## Crystals that contain oxygen: band gaps

For 11 crystals that contain oxygen, the table gives the band gaps as calculated with PW91. The calculations were run in GPAW 26.7.0. The crystal structures were relaxed beforehand with a different method, PBE. The mean atomic mass in the table is not a result of the calculations. It follows directly from the formula.

```
crystal	mean atomic mass (u)	band gap (eV)
Fe2BiSbO6 (Cm)	53.84	0.000
In2CO (P3m1)	64.41	0.000
ZrTiGe2O6 (P4/mmm)	38.03	1.028
TiSnPb2O6 (P4mm)	67.70	1.090
TaNbV2O10 (Pm)	38.27	1.469
NbAlO4 (P2_1/c)	30.65	1.534
HfSnO4 (P-4m2)	60.20	1.676
LaLuSO2 (P3m1)	75.59	2.671
HfO2 (P2_1/c)	70.16	4.022
SiO2 (P6_222)	20.03	5.787
LiBO2 (I-42d)	12.44	7.358
```

Knowing the mean atomic mass of one of these crystals doesn't tell you much about its band gap.